Crystals of space group C2/m: net spin moments per atom

I ran PBE calculations in GPAW on 6 crystals of space group C2/m, and the table below collects their net spin moments per atom. All calculations start from structures relaxed with rVV10. The column for mean atomic mass is derived from each formula, not computed.

```
crystal     mean atomic mass (u)  net moment per atom (μB)
MgMnBr2Cl2                    52                     0.833
MnNiBr2Cl2                    57                     1.167
MnCoBr2Cl2                    57                     1.331
MnZnBr2Cl2                    59                     0.833
MnI2                         103                     0.000
NiI2                         104                     0.000
```

I see a tendency for a higher mean atomic mass to go with a smaller net spin moment per atom. It is not without exceptions. MnNiBr2Cl2 and MgMnBr2Cl2 do not fit the tendency. With 57 u against 52 u, MnNiBr2Cl2 has the higher mean atomic mass, while its net spin moment per atom of 1.167 μB is larger than the 0.833 μB of MgMnBr2Cl2.